### Band gap and effective hole mass for a set of crystals of four elements

Below are 6 crystals of four elements with their band gap and effective hole mass, all calculated with MS1 using VASP. A separate method, r2SCAN, was used to relax the structures first.

| crystal | band gap (eV) | hole mass (mₑ) |
|---|---|---|
| CaZnC2O6 (R-3) | 4.7 | 2.3 |
| CaCdC2O6 (R-3) | 4.2 | 2.1 |
| ThPbI2Br4 (Cc) | 3.1 | 0.7 |
| AlGa4P4N (R3m) | 0.6 | 0.3 |
| Al5SbAsP3 (R3m) | 0.5 | 0.3 |
| B5SbAsP3 (R3m) | 0.4 | 0.3 |

CaZnC2O6 has the largest band gap in the table, 4.7 eV. B5SbAsP3 has the smallest band gap, 0.4 eV. Crystals with a larger band gap mostly have a larger effective hole mass.